**Calculated band gap and ionisation energy of films that contain zinc**

The table lists the band gap and ionisation energy of 17 films that contain zinc. All values were calculated with PBE0@PBE in GPAW. The crystal structures had been relaxed with PBEsol before these calculations.

```
crystal           crystal structure    film  band gap (eV)  ionisation energy (eV)
ZnGeP2(110)                   I-42d   7.7 Å            2.0                   6.104
ZnSb(010)                      Pbca   3.8 Å            2.1                   5.327
ZnCdTe2(11-20)                  R3m   6.6 Å            3.0                   6.066
MgZn2CdTe4(010)                  Cm   6.6 Å            3.1                   6.173
MgZnTe2(11-20)                  R3m   6.6 Å            3.3                   6.309
MgZnO2(11-20)                  R-3m   6.0 Å            3.5                   6.682
ZnCdSe2(010)                     Cm   6.2 Å            3.5                   6.805
ZnSe(110)               zinc blende  10.0 Å            3.5                   6.739
MgZn4S5(100)                    I-4   8.6 Å            3.5                   7.182
ZnCd2SeS2(100)                I-4m2   4.1 Å            3.6                   6.638
ZnTe(110)               zinc blende   4.3 Å            4.0                   6.270
Zn3SeS2(100)                   Imm2   7.7 Å            4.2                   7.103
ZnS(110)                zinc blende  17.0 Å            4.3                   7.257
KLiZnS2(100)                  I-4m2   7.8 Å            4.5                   6.573
Zn4SeS3(010)                     Cm   5.8 Å            4.5                   7.272
MgZn2SeS2(11-20)               P3m1   3.9 Å            4.6                   7.266
CaZnF4(010)                    Cmmm   3.5 Å            6.7                   8.912
```

The band gap and the ionisation energy tend to rise together. Where the band gap is larger, the ionisation energy is mostly higher too. KLiZnS2(100) does not fit the pattern when set beside MgZn4S5(100). Its band gap is larger (4.5 eV against 3.5 eV). Its ionisation energy is lower (6.573 eV against 7.182 eV).